# Crystals of three elements: band gaps

revPBE calculations in PySCF gave the band gaps listed here for 10 crystals of three elements. The crystal structures were relaxed beforehand with PBE+D3(BJ). Mean atomic mass comes from the formula, not from the calculations.

| crystal | structure | mean atomic mass (u) | band gap (eV) |
|---|---|---|---|
| WMoTe4 | Pmn2_1 | 131.7 | 0.00 |
| W2Se3S | P2/m | 106.1 | 0.86 |
| TaMoSe4 | P-6m2 | 98.8 | 0.00 |
| W2TeS3 | P3m1 | 98.6 | 0.49 |
| WSeS | P-3m1 | 98.3 | 0.77 |
| WSeS | R3m | 98.3 | 0.87 |
| SnSeS | P-6m2 | 76.6 | 0.00 |
| MoSeS | P-6m2 | 69.0 | 0.66 |
| WMoS4 | P-6m2 | 68.0 | 0.84 |
| NbCoS4 | P-6m2 | 46.7 | 0.00 |

These data show no clear trend of band gap with mean atomic mass.